Calculated longitudinal speed of sound, transverse speed of sound and Poisson's ratio of crystals of two elements

In the table that follows, 13 crystals of two elements are listed together with their longitudinal speed of sound, transverse speed of sound and Poisson's ratio. These values were not measured but calculated, with PW91 in GPAW. No calculation was needed for the mean atomic mass, which was obtained from the formula of each crystal.

| crystal | structure | longitudinal speed of sound (km/s) | transverse speed of sound (km/s) | mean atomic mass (u) | Poisson's ratio |
|---|---|---|---|---|---|
| BN | wurtzite | 16.0 | 10.546 | 12.4 | 0.1177 |
| AlN | wurtzite | 10.6 | 6.163 | 20.5 | 0.2443 |
| LiAl3 | Cu3Au type | 7.2 | 4.218 | 22.0 | 0.2383 |
| GaN | wurtzite | 7.4 | 4.163 | 41.9 | 0.2722 |
| NaH | rock salt | 5.9 | 3.695 | 12.0 | 0.1736 |
| NaF | rock salt | 5.7 | 3.369 | 21.0 | 0.2344 |
| InN | wurtzite | 5.4 | 2.852 | 64.4 | 0.3090 |
| SnSe | rock salt | 3.9 | 2.252 | 98.8 | 0.2506 |
| Li3In | Fm-3m | 3.8 | 2.185 | 33.9 | 0.2582 |
| YPt3 | Cu3Au type | 4.1 | 2.106 | 168.5 | 0.3167 |
| SnTe | rock salt | 3.5 | 2.102 | 123.2 | 0.2268 |
| CdTe | wurtzite | 3.1 | 1.556 | 120.0 | 0.3342 |
| HgO | wurtzite | 3.0 | 0.905 | 108.3 | 0.4485 |

The transverse speed of sound and the longitudinal speed of sound went largely together: a higher transverse speed of sound usually came with a higher longitudinal speed of sound. An exception was found in LiAl3 and GaN. Although the transverse speed of sound was higher for LiAl3 (4.218 km/s) than for GaN (4.163 km/s), the longitudinal speed of sound of LiAl3 was lower: 7.2 km/s against 7.4 km/s. For the 4 crystals that contain nitrogen, the mean longitudinal speed of sound was 9.8 km/s. For the rest of the table it was 4.5 km/s. The series BN 16.0 km/s, AlN 10.6 km/s, GaN 7.4 km/s, InN 5.4 km/s showed a steady fall of the longitudinal speed of sound as one element was replaced by the next one down its group. The highest longitudinal speed of sound in the table was that of BN, 16.0 km/s, and the lowest was that of HgO, 3.0 km/s.